**Computed densities of states near the Fermi level of crystals that contain tin**

For 7 crystals that contain tin, densities of states near the Fermi level were computed with rev-vdW-DF2, using CP2K 2026.2, and are collected below. Structures were relaxed beforehand with PBE+D3(BJ). The mean atomic mass follows from the formula alone and is not an output of the runs.

```
crystal     structure  DOS within 0.2 eV of the Fermi level (states/eV per atom)  mean atomic mass (u)
PtSnTe4          P2/m                                                       0.36                 137.4
ZrHfSnTe6        P3m1                                                       0.33                 128.2
HfSnTe2Se2         Pm                                                       0.28                 118.4
ZnCuSn2O4        P4mm                                                       0.20                  53.8
NbSnSe2S2          Pm                                                       0.40                  72.3
MoSnSe3S         P3m1                                                       0.35                  80.6
Pt2SnSe6        P-3m1                                                       0.17                 109.2
```

Plotted against each other, mean atomic mass and density of states near the Fermi level scatter without a clear trend in this set. The highest density of states near the Fermi level in the table belongs to NbSnSe2S2 (0.40 states/eV per atom), the lowest density of states near the Fermi level to Pt2SnSe6 (0.17 states/eV per atom). Some of these crystals exist only on paper, and the calculations here do not show which of them can be made.